This table gives calculated defect formation energy, maximum atomic spin moment and outward shift of the neighbours for 7 point defects in crystals that contain germanium. All values come from PBE calculations that we run in VASP 6.6.1.

| crystal | crystal structure | defect | defect formation energy (eV) | max. spin moment of an atom (μB) | mean outward shift of neighbours (Å) |
|---|---|---|---|---|---|
| SiGeO4 | P2/c | Ge vacancy, cell of 23 atoms | 9.8 | 0.5 | 0.09 |
| Li2GeTeO6 | R3 | Ge vacancy, cell of 39 atoms | 10.5 | 0.4 | 0.14 |
| MgZnGeO4 | I2_12_12_1 | Mg vacancy, cell of 27 atoms | 8.9 | 0.3 | 0.12 |
| Si2GeN4 | Cc | N vacancy (site 1 of 4), cell of 27 atoms | 3.9 | 0.2 | −0.06 |
| Zn2SiGeN4 | Pc | N vacancy (site 2 of 4), cell of 31 atoms | 3.7 | 0.1 | −0.04 |
| SiGe7 | P3m1 | Si vacancy, cell of 31 atoms | 2.2 | 0.0 | −0.05 |
| Hf2NiPtGe2 | P-4m2 | Pt-on-Hf antisite, cell of 24 atoms | 3.8 | 0.0 | 0.00 |

Of all the crystals here, the Ge vacancy in Li2GeTeO6 shows the largest outward shift of the neighbours, at 0.14 Å, while the N vacancy in Si2GeN4 shows the smallest outward shift of the neighbours, at −0.06 Å. The defect formation energy and the outward shift of the neighbours mostly rise together: a higher defect formation energy usually comes with a larger outward shift of the neighbours.

Compared with the N vacancy in Zn2SiGeN4, the N vacancy in Si2GeN4 goes against the trend. It has a higher defect formation energy, 3.9 eV instead of 3.7 eV, and still its outward shift of the neighbours of −0.06 Å is smaller than the −0.04 Å of the N vacancy in Zn2SiGeN4. If we split the table, the 3 crystals that contain oxygen reach a mean outward shift of the neighbours of 0.12 Å, and the rest reach −0.04 Å.

The defects are neutral, and their energies are for atoms exchanged with the pure elements.